### The lattice parameter c, lattice parameter b and band gap of crystals of space group Cmmm that contain silicon from calculations

For 7 crystals of space group Cmmm that contain silicon, we compute the lattice parameter c, lattice parameter b and band gap with AM05, using SIESTA, and collect the results in the table below.

| crystal | c (Å) | b (Å) | band gap (eV) |
|---|---|---|---|
| TiSiO4 | 2.79 | 6.3096 | 1.0 |
| HfSi | 3.82 | 4.5984 | 0.0 |
| VSi | 3.73 | 4.1814 | 0.0 |
| SiGeO4 | 2.81 | 6.1525 | 2.5 |
| ZrSiO4 | 2.97 | 6.5618 | 1.3 |
| HfSiO4 | 2.95 | 6.5156 | 1.7 |
| TiSi | 3.79 | 4.1067 | 0.0 |

As a rule, the table shows a smaller lattice parameter c for crystals whose band gap is larger. The trend breaks for HfSiO4 and TiSiO4. Although the band gap of HfSiO4 is larger (1.7 eV, compared with 1.0 eV for TiSiO4), the lattice parameter c of HfSiO4 is larger (2.95 Å, compared with 2.79 Å). The mean band gap is 1.6 eV for the 4 crystals that contain oxygen, compared with 0.0 eV for the rest of the table.